### Formation energy, density and volume per atom for a set of crystals of space group Cm that contain tin

The formation energy, density and volume per atom in the following table are calculated values. They were obtained with PET-OMat-S in UPET for 13 crystals of space group Cm that contain tin. The mean atomic mass follows from the formula of each crystal, so it is not a calculated result.

| crystal | mean atomic mass (u) | formation energy (eV/atom) | density (g/cm³) | volume per atom (Å³) |
|---|---|---|---|---|
| Ge2Sn2TeSe3 | 93 | −0.2938 | 5.5 | 27.98 |
| Li4Al2Ga4GeSn | 46 | −0.1907 | 4.1 | 18.82 |
| Ge2SnTe3 | 108 | −0.1569 | 5.9 | 30.35 |
| GeSnSb2Te5 | 119 | −0.1273 | 5.9 | 33.66 |
| SiGe8Sn | 73 | 0.0271 | 4.9 | 24.64 |
| Ge3Sn5 | 101 | 0.0420 | 5.3 | 31.70 |
| Si8Ge3Sn | 47 | 0.0581 | 3.5 | 22.28 |
| Si4Ge7Sn3 | 70 | 0.0641 | 4.6 | 25.04 |
| Si2Ge5Sn5 | 84 | 0.0802 | 5.0 | 28.08 |
| Si2Sn | 58 | 0.1452 | 3.9 | 25.08 |
| Si4GeSn | 51 | 0.1619 | 3.3 | 25.16 |
| SiSn4Pb3 | 141 | 0.2040 | 6.3 | 36.96 |
| Si2Ge2SnC | 55 | 0.3424 | 4.7 | 19.63 |

If you compare the volume per atom and the mean atomic mass column, you will see that a larger volume per atom mostly goes with a higher mean atomic mass. One exception is Si4GeSn, whose volume per atom of 25.16 Å³ is larger than the 24.64 Å³ of SiGe8Sn, whilst its mean atomic mass, 51 u, is lower than 73 u. If you split the table into the 3 crystals that contain tellurium and the rest, the mean volume per atom is 30.66 Å³ for the first group and 25.74 Å³ for the second.